### The Debye temperature, mean nearest-neighbour distance, band gap and density of crystals of three elements

In the table below are the Debye temperature, mean nearest-neighbour distance, band gap and density of 9 crystals of three elements. These values were not taken from elsewhere but calculated by us with LDA in CP2K 2026.2. Volumes calculated with LDA tend to be a little smaller than measured ones, which makes the resulting densities slightly too high.

| crystal | structure | elastic Debye temperature (K) | mean nearest-neighbour distance (Å) | band gap (eV) | density (g/cm³) |
|---|---|---|---|---|---|
| CaIn2O4 | spinel | 366.3 | 2.1916 | 2.034 | 5.646 |
| Zn2TeS | R3m | 279.0 | 2.3798 | 0.218 | 5.266 |
| SiGe2Pb | Pmm2 | 284.4 | 2.4762 | 0.000 | 6.416 |
| Ca4As2O | I4/mmm | 430.2 | 2.5264 | 1.020 | 3.590 |
| Ca4Sb2O | I4/mmm | 349.5 | 2.6258 | 0.697 | 4.140 |
| Cd4Te3Se | Pmm2 | 170.5 | 2.7079 | 0.451 | 5.920 |
| In2SbP | R-3m | 230.3 | 2.7952 | 0.000 | 6.788 |
| CaMgSi | half-Heusler | 450.2 | 2.8778 | 0.736 | 2.092 |
| LaTlHg2 | Heusler | 122.8 | 3.1920 | 0.000 | 12.345 |

The Debye temperature ranges from 122.8 K for LaTlHg2 up to 450.2 K for CaMgSi. There is a general tendency for the density to be lower where the Debye temperature is higher, even if not every crystal follows it. This tendency does not hold everywhere. CaIn2O4 has a higher Debye temperature than Zn2TeS (366.3 K against 279.0 K), yet its density of 5.646 g/cm³ is higher than the 5.266 g/cm³ of Zn2TeS. Taking the mean Debye temperature separately, we obtain 399.1 K for the 4 crystals that contain calcium and 217.4 K for all others.